# The surface energy and mean nearest-neighbour distance of films with (100) faces that contain phosphorus

Below are the surface energy and mean nearest-neighbour distance of 8 films with (100) faces that contain phosphorus. None of these numbers comes from experiment. They were all calculated in UPET 0.3.1 at the PET-MAD-S 1.6 level.

```
crystal	crystal structure	film	surface energy (J/m²)	mean nearest-neighbour distance (Å)
Zn2GaPN4(100)	I-4	4.5 Å	2.463	1.7478
AlGa2P2N(100)	Imm2	5.5 Å	1.064	2.1114
CrP2(100)	C2/m	14.1 Å	1.542	2.2983
Al5As2P3(100)	Imm2	7.9 Å	0.909	2.3543
In2CuPS2(100)	I-4m2	4.0 Å	0.482	2.3736
Zr4P4C(100)	I4/mmm	4.6 Å	0.807	2.3856
Ga5SbAs2P2(100)	Imm2	6.0 Å	0.735	2.4193
In3AsP2(100)	I4/mmm	7.8 Å	0.632	2.6277
```

Now compare surface energy and mean nearest-neighbour distance. Crystals with a higher surface energy mostly have a smaller mean nearest-neighbour distance. This is a tendency, not a strict rule. Not every pair follows the trend. For Ga5SbAs2P2(100) the surface energy is 0.735 J/m² and the mean nearest-neighbour distance is 2.4193 Å. For In2CuPS2(100) they are 0.482 J/m² and 2.3736 Å. So Ga5SbAs2P2(100) has the higher surface energy, but its mean nearest-neighbour distance is larger. In this set, In3AsP2(100) has the largest mean nearest-neighbour distance: 2.6277 Å. Zn2GaPN4(100) lies at the other end, with 1.7478 Å.